## Table of minimum direct gaps for crystals that contain lead

Using VASP, I obtained the minimum direct gaps of 17 crystals that contain lead at the B3LYP level. These calculated values are listed in the table. The crystal structures were relaxed beforehand with PBEsol. The mean atomic mass follows from the formula and does not depend on the calculations.

| crystal | minimum direct gap (eV) | mean atomic mass (u) |
|---|---|---|
| Ti2SnPbO6 (P4/mmm) | 2.690 | 52 |
| BaTi2PbO6 (Amm2) | 3.362 | 54 |
| PbTiO3 (P4mm) | 3.857 | 61 |
| ZrTi2Pb3O9 (P4/mmm) | 3.365 | 64 |
| SiPbC2 (P6_3mc) | 2.157 | 65 |
| Ti2SnPb3O9 (P4/mmm) | 3.284 | 65 |
| TiSnPb2O6 (Imm2) | 4.439 | 68 |
| HfTi2Pb3O9 (P4/mmm) | 3.250 | 69 |
| HfTiPb2O6 (P4mm) | 4.365 | 74 |
| HfTiPb2O6 (Amm2) | 3.907 | 74 |
| SnPbO3 (P4mm) | 4.098 | 75 |
| HfSnPb2O6 (P4/mmm) | 4.114 | 81 |
| PbF2 (P2_12_12_1) | 6.048 | 82 |
| GePbTeSe (R3m) | 1.270 | 122 |
| Ba3PbO (Pm-3m) | 0.476 | 127 |
| CsPbI3 (cubic perovskite) | 2.368 | 144 |
| CsPbI3 (P4/mbm) | 2.458 | 144 |

At 6.048 eV, the minimum direct gap of PbF2 is the largest in the table. The smallest minimum direct gap, 0.476 eV, belongs to Ba3PbO. The minimum direct gaps and mean atomic masses in the table do not vary together in any evident manner.